Below we give the minimum direct gaps for 13 crystals that contain silicon, as calculated with HSE06 in VASP. The crystal structures come from a prior relaxation with r2SCAN. The mean atomic mass does not come from the calculations but follows directly from the formula.

```
crystal               minimum direct gap (eV)  mean atomic mass (u)
Si2Sn (I4_1/amd)                        0.616                  58.3
Sr2Si (antifluorite)                    0.778                  67.8
Si5GeSn2 (P-42m)                        0.891                  56.3
Ca2Si (antifluorite)                    1.075                  36.1
Li2HgSiTe4 (I-42m)                      1.552                  94.1
SrGaSiH (P3m1)                          1.759                  46.6
Si9Sn (I-4)                             1.781                  37.1
Ti2SiPbO6 (P4mm)                        1.913                  42.7
GaAuSiSe4 (I-4)                         2.142                  87.2
Mg2Si (antifluorite)                    2.574                  25.6
TiSi3O8 (Pmmm)                          2.709                  21.7
LuAlSi2O7 (C2/c)                        6.402                  33.6
SiO2 (Pbcn)                             7.844                  20.0
```

- The minimum direct gap ranges from 0.616 eV for Si2Sn to 7.844 eV for SiO2.
- A larger minimum direct gap mostly goes with a lower mean atomic mass in this set.
- Compared with Ca2Si, GaAuSiSe4 has a larger minimum direct gap (2.142 eV against 1.075 eV), yet a higher mean atomic mass (87.2 u against 36.1 u), contrary to the trend.
- We split the table into the 4 crystals that contain oxygen and the others. Their mean minimum direct gap is 4.717 eV and 1.463 eV, respectively.
- The minimum direct gap drops steadily through Mg2Si 2.574 eV, Ca2Si 1.075 eV, Sr2Si 0.778 eV, where a single element descends its group.